This memo covers 12 crystals of space group P2/m. Their minimum optical phonon frequency and density of states near the Fermi level come from PBEsol calculations run in VASP and are given in the table that follows. Note for newcomers: the mean atomic mass column comes from the chemical formula, not from the calculations.

| crystal | min. optical phonon at Γ (cm⁻¹) | DOS within 0.2 eV of the Fermi level (states/eV per atom) | mean atomic mass (u) |
|---|---|---|---|
| Ta5Nb | 64.31 | 1.31 | 166 |
| TaNbW2 | 140.42 | 0.68 | 160 |
| Al2CoCu | 121.66 | 0.55 | 44 |
| TaNbRu2 | 62.36 | 0.55 | 119 |
| Al7Co | 38.90 | 0.47 | 31 |
| PtSnTe4 | 27.10 | 0.38 | 137 |
| Al5Ni | 97.68 | 0.38 | 32 |
| PtSnSe4 | 49.12 | 0.37 | 105 |
| AlCu | 98.67 | 0.32 | 45 |
| Al2CuPt | 106.25 | 0.32 | 78 |
| Al3Cu2Ag | 85.75 | 0.31 | 53 |
| PtSnS4 | 52.05 | 0.11 | 74 |

Of the crystals listed, TaNbW2 has the highest minimum optical phonon frequency (140.42 cm⁻¹) and PtSnTe4 has the lowest minimum optical phonon frequency (27.10 cm⁻¹). The density of states near the Fermi level and the minimum optical phonon frequency of these crystals do not follow each other in any clear way. Averaged over the 3 crystals that contain tin, the minimum optical phonon frequency is 42.76 cm⁻¹, compared with 90.67 cm⁻¹ for the remaining crystals.